# A survey of surface energy and density of states near the Fermi level in films with (100) faces

The following table gathers calculated values of the surface energy and density of states near the Fermi level for 9 films with (100) faces. All of them come from LDA calculations carried out in SIESTA 5.4.2.

```
crystal       crystal structure    film  surface energy (J/m²)  DOS within 0.2 eV of the Fermi level (states/eV per atom)
FeCoNi(100)                C2/m  11.9 Å                   2.83                                                       1.41
FeNi(100)                  Pmmn   5.0 Å                   3.37                                                       1.31
Y3Au2(100)               P4/mbm   4.0 Å                   1.62                                                       1.07
NbW(100)                   Cmmm   8.0 Å                   3.80                                                       0.98
Ir5Ru(100)                 C2/m   8.8 Å                   3.19                                                       0.85
TiGaSb(100)                Fdd2   5.3 Å                   0.98                                                       0.80
NbWO4(100)                 Cmmm   6.9 Å                   1.83                                                       0.73
LiZrSiP(100)             P4/nmm   5.3 Å                   2.27                                                       0.71
NbNi3(100)                 Pmmn   6.3 Å                   2.86                                                       0.48
```

In this set, no crystal exceeds FeCoNi(100) in density of states near the Fermi level (1.41 states/eV per atom), and none falls below NbNi3(100) (0.48 states/eV per atom). In this table, the density of states near the Fermi level and the surface energy show no clear relation to each other. A useful split is between the 3 crystals that contain niobium and the others. The mean density of states near the Fermi level is 0.73 states/eV per atom for the former and 1.02 states/eV per atom for the latter.